For 16 crystals of three elements I ran rVV10 calculations in the unnamed code to get the density and mean nearest-neighbour distance. The values are in the table. Unlike the other columns, the mean atomic mass is not computed but read off the formula.

```
crystal          mean atomic mass (u)  density (g/cm³)  mean nearest-neighbour distance (Å)
TaWS4 (R3m)                      82.2            7.121                               2.4689
Mg3Sn5O8 (P4mm)                  49.7            4.759                               2.0912
FeC5O5 (C2/c)                    17.8            1.951                               1.2133
Hf4Te5S3 (Cm)                   120.7            6.994                               2.7043
Sb4SeS (P-3m1)                   99.7            5.699                               2.8984
AlNiCu (Imma)                    49.7            6.414                               2.5009
Zn3Sn5O8 (P4mm)                  57.4            5.488                               2.1059
GeSnS3 (P2_1/c)                  57.5            3.794                               2.3428
Ga8Se5S3 (P3m1)                  65.6            4.452                               2.4561
ZrSnTe4 (P2/m)                  120.1            6.015                               2.9542
ZrSi3S8 (C2/m)                   36.0            2.994                               2.3843
Zr4Te5S3 (Cm)                    91.6            5.278                               2.7203
Hf2TeS3 (P-3m1)                  96.8            6.335                               2.6294
VSnS4 (P-3m1)                    49.6            3.943                               2.5084
ZrSiS4 (P2/m)                    41.3            3.267                               2.4214
Hf4Te7S (P3m1)                  136.6            7.405                               2.8000
```

The mean nearest-neighbour distance and the mean atomic mass tend to rise together in this table, although a few rows break the pattern. Compare VSnS4 and GeSnS3. The mean nearest-neighbour distance of VSnS4 is larger (2.5084 Å against 2.3428 Å), and still its mean atomic mass is lower (49.6 u against 57.5 u). The same kind of break shows up for ZrSi3S8 and Mg3Sn5O8. With 2.3843 Å, ZrSi3S8 has a larger mean nearest-neighbour distance than Mg3Sn5O8 with 2.0912 Å, but ZrSi3S8 ends up with the lower mean atomic mass, 36.0 u versus 49.7 u. The mean nearest-neighbour distance runs from 1.2133 Å for FeC5O5 up to 2.9542 Å for ZrSnTe4.